The Fermi velocity and net spin moment per atom of crystals that contain platinum

What follows is a table of 13 crystals that contain platinum together with their Fermi velocity and net spin moment per atom. The values are not measured but calculated, using PBE as implemented in SIESTA 5.4.2. The crystal structures used here had been relaxed beforehand with PBEsol.

| crystal | structure | mean Fermi velocity (×10⁵ m/s) | net moment per atom (μB) |
|---|---|---|---|
| Fe2NiPt | I4/mmm | 4.60 | 1.635 |
| NiCuPt | half-Heusler | 1.75 | 0.317 |
| Ni3Pt | Cu3Au type | 2.66 | 0.608 |
| Co2PtIr | I-4m2 | 2.67 | 0.863 |
| FePd2Pt | Heusler | 3.03 | 0.986 |
| CoNi2Pt | R-3m | 3.15 | 0.859 |
| FePt2 | I4/mmm | 5.47 | 1.204 |
| FeNiPt2 | Pmmm | 3.23 | 1.061 |
| FePt | CsCl type | 3.20 | 1.727 |
| Fe2Pt | I4/mmm | 3.40 | 2.008 |
| FeCoPt | Imm2 | 2.83 | 1.620 |
| FeCo2Pt | Pmmm | 3.05 | 1.610 |
| AlCoNiPt | Pmmm | 2.32 | 0.449 |

The Fermi velocity broadly follows the net spin moment per atom, so that crystals whose net spin moment per atom is larger tend to have a Fermi velocity that is higher too. Compare FePt and FePt2. Although the net spin moment per atom of FePt is larger (1.727 μB against 1.204 μB), its Fermi velocity (3.20 ×10⁵ m/s) is lower than the 5.47 ×10⁵ m/s of FePt2.

The tendency is broken as well by FeCoPt and CoNi2Pt. Of the two, FeCoPt has the larger net spin moment per atom (1.620 μB against 0.859 μB), whereas its Fermi velocity is lower: 2.83 ×10⁵ m/s for FeCoPt and 3.15 ×10⁵ m/s for CoNi2Pt. The 8 crystals that contain iron have a mean Fermi velocity of 3.60 ×10⁵ m/s, whereas the others average 2.51 ×10⁵ m/s.